The table lists the formation energy and electronic permittivity of 18 crystals that contain silicon, calculated with PBE in Quantum ESPRESSO.

| crystal | formation energy (eV/atom) | electronic relative permittivity |
|---|---|---|
| ZrHfSi2O8 (I-4m2) | -3.13 | 4.02 |
| ZrSiO4 (F-43m) | -3.00 | 2.31 |
| SiO2 (P3_221) | -2.79 | 2.43 |
| SiO2 (rutile) | -2.60 | 3.48 |
| SiGeO4 (I-4) | -2.16 | 2.49 |
| SnSiO4 (I-4) | -2.00 | 2.65 |
| SiGe3O8 (C2) | -1.89 | 2.72 |
| SiO2 (fluorite) | -1.51 | 4.40 |
| Si3N4 (Fd-3m) | -0.96 | 5.30 |
| SiS2 (I-42d) | -0.64 | 5.10 |
| Si3Ge3N8 (Pm) | -0.55 | 4.68 |
| SiGeS4 (I-4) | -0.48 | 5.48 |
| Zn2SiGeP4 (I-4) | -0.28 | 11.34 |
| SiC (wurtzite) | -0.27 | 7.05 |
| Si5SnC6 (P31m) | -0.06 | 7.61 |
| Si7SnC8 (P3m1) | -0.06 | 7.46 |
| SiGeC4N8 (P-43m) | 0.00 | 2.52 |
| Si5PbC6 (P31m) | 0.07 | 8.48 |

- The electronic permittivity mostly rose with the formation energy across the table.
- SiGeC4N8 and Si3N4 went against this tendency. SiGeC4N8 had the higher formation energy (0.00 eV/atom against -0.96 eV/atom), yet its electronic permittivity (2.52) was lower than that of Si3N4 (5.30).
- The highest electronic permittivity in the table belonged to Zn2SiGeP4 (11.34), the lowest to ZrSiO4 (2.31).
- The 8 crystals that contain oxygen had a mean electronic permittivity of 3.06. The others had a mean of 6.50.